Using the unnamed code, we computed the volume per atom, formation energy and density of 13 crystals that contain phosphorus at the r2SCAN level. The results are listed in the table. The column for the mean atomic mass contains values derived from the chemical formulae, not from the calculations. Calculations of this kind do not show whether all of these crystals can be made, and some of them exist only on paper.

| crystal | structure | volume per atom (Å³) | mean atomic mass (u) | formation energy (eV/atom) | density (g/cm³) |
|---|---|---|---|---|---|
| ScGaP2O8 | P-4 | 17.0 | 25.4 | -2.65 | 2.481 |
| CrWPO | P4/nmm | 16.3 | 70.7 | -0.96 | 7.212 |
| YInP2 | P4/mmm | 22.3 | 66.4 | -0.91 | 4.949 |
| Ca3Au3Sb2P | P-6 | 22.7 | 109.5 | -0.87 | 8.008 |
| AlGa3PN3 | Cm | 13.1 | 38.6 | -0.59 | 4.895 |
| Ga3As2P | Cmc2_1 | 21.9 | 65.0 | -0.47 | 4.937 |
| In7As6P | R3 | 28.1 | 91.7 | -0.39 | 5.426 |
| In6As5P | Cm | 28.0 | 91.2 | -0.39 | 5.406 |
| Ga6Sb3As2P | P31m | 25.3 | 80.4 | -0.29 | 5.274 |
| AlGa3Sb3P | R3m | 26.6 | 79.1 | -0.27 | 4.931 |
| Zn3P2 | P4_2/nmc | 18.3 | 51.6 | -0.27 | 4.689 |
| Na7Ag2P3 | C2/m | 36.7 | 39.1 | -0.26 | 1.771 |
| Ga2In2Sb3P | P-42m | 29.5 | 95.7 | -0.23 | 5.385 |

- Of all entries, the volume per atom is largest for Na7Ag2P3, at 36.7 Å³, and smallest for AlGa3PN3, at 13.1 Å³.
- In general, the volume per atom increases with the formation energy, so that a higher formation energy mostly goes along with a larger volume per atom.
- This trend is not without exceptions. Zn3P2 has a higher formation energy than Ca3Au3Sb2P (-0.27 eV/atom against -0.87 eV/atom), yet its volume per atom is smaller (18.3 Å³ against 22.7 Å³).